### Table of band gap, ionisation energy and electron affinity for films with (001) faces

For 13 films with (001) faces, I calculated the band gap, ionisation energy and electron affinity with r2SCAN in VASP 6.6.1. The results are in the table below. All structures had first been relaxed with LDA, and the calculations were made on those.

| crystal | crystal structure | film | band gap (eV) | ionisation energy (eV) | electron affinity (eV) |
|---|---|---|---|---|---|
| RbKF2(001) | – | 11 Å, K at the surface | 6.1 | 6.460 | 0.353 |
| SiO2(001) | – | 9 Å, O at the surface | 4.3 | 8.204 | 3.878 |
| LaTaO4(001) | P2_1/c | 7.6 Å | 4.5 | 5.868 | 1.333 |
| AgTcO4(001) | I4_1/a | 11.1 Å | 1.2 | 6.969 | 5.723 |
| HfO2(001) | rutile | 8.0 Å | 3.8 | 5.392 | 1.595 |
| PdAs2(001) | Pa-3 | 6.0 Å | 0.2 | 5.054 | 4.822 |
| TiO2(001) | P4_2/mnm | 8.8 Å | 2.9 | 6.603 | 3.671 |
| Ba2SnO4(001) | – | 13 Å, Ba at the surface | 3.2 | 3.881 | 0.719 |
| RbAgF2(001) | – | 11 Å, Ag at the surface | 2.3 | 6.607 | 4.293 |
| MgO(001) | rock salt | 10.4 Å | 4.3 | 5.414 | 1.076 |
| SrS(001) | rock salt | 14.8 Å | 2.8 | 4.706 | 1.936 |
| ZrHfO4(001) | P2_1/c | 10.7 Å | 4.2 | 6.821 | 2.669 |
| Fe3Te2S4(001) | – | 8 Å, Te at the surface | 0.4 | 4.591 | 4.211 |

The largest band gap belongs to RbKF2(001) (6.1 eV), and the smallest band gap to PdAs2(001) (0.2 eV). The electron affinity and the band gap tend to move in opposite directions: crystals with a larger electron affinity mostly show a smaller band gap. This does not hold for SiO2(001) and Ba2SnO4(001). The electron affinity of SiO2(001) is larger, at 3.878 eV against 0.719 eV, but its band gap is larger, at 4.3 eV against 3.2 eV.